The following table contains calculated values of net spin moment per atom and formation energy for 12 crystals of three elements. The calculations were carried out in VASP with PBE+U.

```
crystal,net moment per atom (μB),formation energy (eV/atom)
TlNiO3 (Pnma),0.2,-0.968
RbCr4F13 (I-4),0.7,-2.863
Mn5AgF12 (Cmmm),1.3,-2.728
Cr3Co3O8 (R-3m),0.2,-1.939
Gd3Ni8Sb4 (Fm-3m),1.5,-0.469
Ni2P3O10 (P2_1/m),0.0,-2.214
CoAg2F4 (Pbam),0.4,-1.697
La2VO5 (I4/m),0.0,-3.325
Eu2Cd2As3 (C2/m),2.0,-0.762
K5Cr8O16 (P-1),0.7,-2.170
KGdF4 (Pnma),1.2,-3.976
CaGd2O4 (spinel),2.0,-3.656
```

The lowest formation energy in this set, -3.976 eV/atom, belongs to KGdF4, and the highest formation energy, -0.469 eV/atom, belongs to Gd3Ni8Sb4. The formation energy does not follow the net spin moment per atom in any clear way for the crystals listed here.